## Calculated maximum gap near the Fermi level, distance to the site's neighbours and change in volume per atom for cadmium-doped crystals

Calculated with r2SCAN in VASP 6.6.1: maximum gap near the Fermi level, distance to the site's neighbours and change in volume per atom of 10 cadmium-doped crystals.

| crystal | crystal structure | defect | max. gap near the Fermi level (eV) | mean distance to neighbours (Å) | change in volume (%) |
|---|---|---|---|---|---|
| ZnTe | P6_422 | Cd-doped, cell of 24 atoms | 0.9 | 2.83 | 1.732 |
| Al2GaSb3 | P3m1 | Cd-doped, cell of 24 atoms | 0.6 | 2.77 | 1.069 |
| Li2S | antifluorite | Cd-doped, cell of 48 atoms | 3.1 | 2.72 | 2.943 |
| Ga6SbAs5 | P31m | Cd-doped, cell of 36 atoms | 0.6 | 2.60 | 1.034 |
| AlGaIn2P4 | P-4m2 | Cd-doped, cell of 32 atoms | 1.6 | 2.54 | 1.307 |
| ScN | zinc blende | Cd-doped, cell of 32 atoms | 2.7 | 2.27 | 0.788 |
| Al4Bi2O9 | Pbam | Cd-doped, cell of 30 atoms | 3.1 | 2.26 | -0.977 |
| AlN | zinc blende | Cd-doped, cell of 54 atoms | 3.3 | 2.15 | 1.760 |
| GaInO3 | P6_3/mmc | Cd-doped, cell of 30 atoms | 1.7 | 2.14 | 3.146 |
| AlF3 | R-3c | Cd-doped, cell of 32 atoms | 7.6 | 2.10 | 3.303 |

Mean maximum gap near the Fermi level: 1.1 eV for the 4 crystals that contain gallium, 3.5 eV for the others. Mostly, the distance to the site's neighbours is smaller in crystals whose maximum gap near the Fermi level is larger. Against the trend, Cd-doped Li2S has a larger maximum gap near the Fermi level than Cd-doped GaInO3, 3.1 eV against 1.7 eV, and a distance to the site's neighbours that is larger, 2.72 Å against 2.14 Å.